Table: ionisation energy, minimum direct gap and electron affinity for films with (0001) faces

Here we have 11 films with (0001) faces. For each one the table gives the ionisation energy, minimum direct gap and electron affinity. These are calculated values, from PBE0@PBE runs in GPAW. A note on structures. These were relaxed with PBE before the calculations here.

| crystal | crystal structure | film | ionisation energy (eV) | minimum direct gap (eV) | electron affinity (eV) |
|---|---|---|---|---|---|
| Si3N4(0001) | P6_3/m | 4.4 Å | 7.143 | 3.5 | 3.79 |
| Ge3N4(0001) | – | 8 Å, N at the surface | 7.153 | 2.6 | 4.57 |
| Ge15Sb2N18(0001) | – | 8 Å, Sb at the surface | 6.026 | 1.9 | 4.11 |
| Li3Sb(0001) | P6_3/mmc | 16.7 Å | 3.802 | 2.7 | 1.95 |
| AlGaO3(0001) | R-3 | 4.5 Å | 7.554 | 5.2 | 2.40 |
| Si2SO3(0001) | – | 7 Å, S at the surface | 8.362 | 4.8 | 3.51 |
| YIn3O6(0001) | – | 10 Å, Y at the surface | 5.291 | 4.1 | 1.37 |
| K3P(0001) | P6_3/mmc | 15.2 Å | 2.922 | 1.5 | 1.53 |
| In2O3(0001) | – | 10 Å, In at the surface | 7.980 | 3.4 | 4.58 |
| GeO2(0001) | P3_221 | 7.7 Å | 10.023 | 5.1 | 4.93 |
| SiGe(0001) | R-3m | 19.4 Å, H-capped | 5.192 | 2.2 | 3.18 |

In this set, AlGaO3(0001) has the largest minimum direct gap: 5.2 eV. K3P(0001) lies at the other end, with 1.5 eV. The ionisation energy and the minimum direct gap tend to rise together in this table. A crystal with a higher ionisation energy will most often have a larger minimum direct gap. A few may break the pattern.

Not every pair follows the trend. For Ge3N4(0001) the ionisation energy is 7.153 eV and the minimum direct gap is 2.6 eV. For YIn3O6(0001) they are 5.291 eV and 4.1 eV. So Ge3N4(0001) has the higher ionisation energy, but its minimum direct gap is smaller. Look at the 5 crystals that contain oxygen. On average their minimum direct gap is 4.5 eV. For all the others it is 2.4 eV. Look at one pair: YIn3O6(0001) and SiGe(0001). The ionisation energy hardly differs (5.291 eV, 5.192 eV). The minimum direct gap differs a good deal (4.1 eV, 2.2 eV).